Calculations with LDA in Quantum ESPRESSO 7.5 gave the ionisation energy, electron affinity and band gap of the 19 films that contain aluminium shown below. The structures used here are those obtained by relaxation with PBE.

```
crystal	crystal structure	film	ionisation energy (eV)	electron affinity (eV)	band gap (eV)
Al2O3(0001)	R-3c	6.6 Å	7.28	2.4	4.8
ScAlO3(001)	C2/m	12.8 Å	6.43	2.7	3.7
Al2BN3(100)	Cmc2_1	4.5 Å	4.83	3.1	1.8
TaAlO4(110)	C2/m	3.6 Å	7.65	3.6	4.1
Sc2AlIn2N5(010)	Imm2	9.2 Å	4.55	3.6	1.0
Al3PN2(110)	Cmc2_1	10.1 Å	5.84	3.7	2.1
GaAlN2(11-20)	P3m1	9.5 Å	6.14	3.9	2.2
Al2CO(010)	Ima2	7.8 Å	4.46	3.9	0.5
AlAs(10-10)	wurtzite	10.5 Å	5.54	4.0	1.5
GaAlP2(11-20)	P3m1	9.7 Å	5.79	4.3	1.5
AlInAsP(11-20)	P3m1	10.3 Å	5.35	4.3	1.1
AlInSbAs(11-20)	R3m	8.8 Å	5.13	4.3	0.8
InAlSb2(11-20)	R3m	11.4 Å	4.92	4.3	0.6
AlB2P3(110)	Cmc2_1	15.5 Å	5.21	4.3	0.9
AlGaInAs3(11-20)	P3m1	10.4 Å	5.23	4.4	0.8
Al2GaP2N(100)	I-4m2	7.3 Å	5.18	4.4	0.8
Al5SbAs3P(11-20)	R3m	8.2 Å	5.37	4.4	0.9
Al4SbAsP2(11-20)	R3m	10.1 Å	5.20	4.8	0.4
ScAl2InO6(010)	P2_1/c	10.3 Å	6.44	4.8	1.6
```

Where the ionisation energy is higher, the band gap is mostly larger too. The trend does not hold for Al5SbAs3P(11-20) against Al2BN3(100). Although Al5SbAs3P(11-20) has a higher ionisation energy, 5.37 eV compared with 4.83 eV, its band gap of 0.9 eV is smaller than the 1.8 eV of Al2BN3(100). The 5 crystals that contain oxygen have a mean band gap of 2.9 eV, against 1.2 eV for the others.